## Effective electron mass and static permittivity of crystals that contain nitrogen

Table 1 lists the effective electron mass and static permittivity of 16 crystals that contain nitrogen, calculated at the PBEsol level with VASP.

| crystal | electron mass (mₑ) | static relative permittivity |
|---|---|---|
| TiZnN2 (P3m1) | 1.489 | 143.2 |
| Hf2SN2 (P6_3/mmc) | 0.439 | 20.1 |
| GaInB2N4 (P2/m) | 0.555 | 15.0 |
| ScInN2 (Pmc2_1) | 0.351 | 12.6 |
| YInN2 (P-4m2) | 0.213 | 12.5 |
| Sc2AlInN4 (P-4m2) | 0.308 | 12.0 |
| YAlGaN3 (Imm2) | 0.201 | 11.8 |
| YAl2InN4 (P3m1) | 0.214 | 11.8 |
| Li4HN (I4_1/a) | 0.467 | 11.8 |
| ScAl2GaN4 (Cm) | 0.289 | 10.5 |
| Ge3N4 (P6_3/m) | 0.240 | 10.1 |
| GaAlN2 (Pmn2_1) | 0.254 | 9.4 |
| ZrSiN2O (Cc) | 2.180 | 9.2 |
| LiN3 (R-3m) | 1.617 | 8.8 |
| Si2GeN4 (P2_1/m) | 0.425 | 8.7 |
| BeSiN2 (I-42d) | 0.351 | 8.5 |

Within this set, the static permittivity shows no evident dependence on the effective electron mass. Among the crystals listed, the highest static permittivity is found for TiZnN2, at 143.2, while BeSiN2 has the lowest, at 8.5.

Not all of these crystals are necessarily accessible, since calculations of this kind do not address whether they can be made, and some exist only on paper.